# Crystals of space group R3m: elastic constant C13, elastic constant C33, minimum optical phonon frequency and density

Table below has 17 crystals of space group R3m. Columns: elastic constant C13, elastic constant C33, minimum optical phonon frequency and density. All values calculated with SevenNet-l3i5 in SevenNet.

| crystal | C13 (GPa) | C33 (GPa) | min. optical phonon at Γ (cm⁻¹) | density (g/cm³) |
|---|---|---|---|---|
| CaZnO2 | 61 | 162.1 | 86.9 | 3.8 |
| Zr4SeS7 | 22 | 77.5 | 51.0 | 3.8 |
| Zn3Cd2Te2S3 | 35 | 92.2 | 25.4 | 4.9 |
| AlIn4Sb5 | 27 | 59.8 | 21.3 | 5.2 |
| TiCrCN | 180 | 376.7 | 70.8 | 5.5 |
| Ge4Sn5C | 46 | 102.1 | 26.2 | 5.6 |
| ZrVC | 97 | 177.7 | 179.4 | 6.1 |
| NiPtRu2Si8 | 155 | 241.3 | 50.3 | 6.4 |
| GeSn2C | 17 | 40.8 | 34.2 | 6.5 |
| HgGeSnO | 37 | 68.0 | 20.9 | 6.9 |
| CdPbSeS | 32 | 64.7 | 48.1 | 7.1 |
| CoRuSi2Sb2 | 109 | 183.9 | 75.7 | 7.4 |
| TiAl3Ni3W | 94 | 275.5 | 74.1 | 7.5 |
| HfVSiC | 153 | 312.8 | 165.4 | 8.3 |
| HfTi3TaN5 | 216 | 383.0 | 64.7 | 9.3 |
| AgPd2Sn | 93 | 136.4 | 38.7 | 10.5 |
| Pd5SiPb | 83 | 162.8 | 59.5 | 10.7 |

Most crystals here follow one pattern. The higher the elastic constant C33, the higher the elastic constant C13. A few break it. Zr4SeS7 and CdPbSeS go against this. Elastic constant C33: 77.5 GPa for Zr4SeS7, 64.7 GPa for CdPbSeS. Elastic constant C13: 22 GPa for Zr4SeS7, 32 GPa for CdPbSeS. So Zr4SeS7 has the higher elastic constant C33 but the lower elastic constant C13.

A further exception is TiAl3Ni3W versus CoRuSi2Sb2. TiAl3Ni3W has elastic constant C33 275.5 GPa and elastic constant C13 94 GPa. CoRuSi2Sb2 has elastic constant C33 183.9 GPa and elastic constant C13 109 GPa. The higher elastic constant C33 goes with the lower elastic constant C13 here too. For elastic constant C13, HfTi3TaN5 is at the top with 216 GPa and GeSn2C at the bottom with 17 GPa. 3 crystals contain titanium. Their mean elastic constant C13 is 163 GPa. The others average 69 GPa.

These calculations do not show whether all of these crystals can be made. Some exist only on paper.